Below are 10 crystals that contain oxygen with their mean nearest-neighbour distance and minimum direct gap. All values were calculated with rSCAN using VASP.

```
crystal     structure  mean nearest-neighbour distance (Å)  minimum direct gap (eV)
ZrGeO4           R-3m                                2.027                      2.5
LiTa2AgO6        Cmmm                                2.077                      1.9
SiCO4            P2_1                                1.410                      7.4
HfTiPb2O6        Pmm2                                2.037                      2.6
SiO2         fluorite                                1.960                      2.7
BaHf2PbO6        Amm2                                2.165                      4.4
TaAlSn2O6      P4/mmm                                2.058                      1.5
HfO2         P4_2/nmc                                2.050                      5.4
Ti2SnPb3O9         Pm                                2.032                      2.5
Ba2ZrSnO6       Fm-3m                                2.248                      4.8
```

Knowing the minimum direct gap of a crystal here doesn't tell you much about its mean nearest-neighbour distance. Ba2ZrSnO6 comes out on top for mean nearest-neighbour distance with 2.248 Å, while SiCO4 sits at the bottom with 1.410 Å.